I used Quantum ESPRESSO with rev-vdW-DF2 to calculate the change in volume per atom and distance to the site's neighbours of 12 point defects in crystals that contain titanium. The table collects the results.

```
crystal,crystal structure,defect,change in volume (%),mean distance to neighbours (Å)
ZrHf2TiSe8,P-3m1,3.12% Bi,0.4,3.060
TiTe2,CdI2 type,"25% Bi, −1.6% biaxial strain in the (0001) plane",1.8,2.977
TiMoTe2Se2,P3m1,"Bi-doped, cell of 24 atoms",1.2,2.925
Ti2TeSe2S,P3m1,"Sb-doped, cell of 24 atoms",2.1,2.917
TiSn2Se3S3,P3m1,25% Bi,1.3,2.800
TiMoTe4,P-6m2,"Sb-doped, cell of 24 atoms",-0.5,2.764
TiTeSe,P-6m2,25% Nb,-0.2,2.635
TiPbSe3,R3m,25% Nb,0.3,2.634
TiMoSe2S2,P3m1,12.5% As,0.1,2.549
TiSn2Se6,P-3m1,16.7% P,-4.7,2.521
TiMoS4,P-6m2,25% Nb,0.4,2.444
TiCl3,P6_3/mcm,"Ru-doped, cell of 24 atoms",-0.5,2.384
```

No crystal here has a change in volume per atom above that of Sb-doped Ti2TeSe2S (2.1 %) or below that of TiSn2Se6 with 16.7% P (-4.7 %). Where the change in volume per atom is larger, the distance to the site's neighbours tends to be larger too. The tendency does not hold for TiMoS4 with 25% Nb and Sb-doped TiMoTe4. The change in volume per atom of TiMoS4 with 25% Nb is larger (0.4 % against -0.5 %), but its distance to the site's neighbours (2.444 Å) is smaller than that of Sb-doped TiMoTe4 (2.764 Å). The same break occurs between Sb-doped Ti2TeSe2S and ZrHf2TiSe8 with 3.12% Bi, too. In my data Sb-doped Ti2TeSe2S has a change in volume per atom of 2.1 % and ZrHf2TiSe8 with 3.12% Bi one of 0.4 %, so the change in volume per atom of Sb-doped Ti2TeSe2S is larger. Even so, the distance to the site's neighbours of Sb-doped Ti2TeSe2S comes out at 2.917 Å, which is smaller than the 3.060 Å of ZrHf2TiSe8 with 3.12% Bi.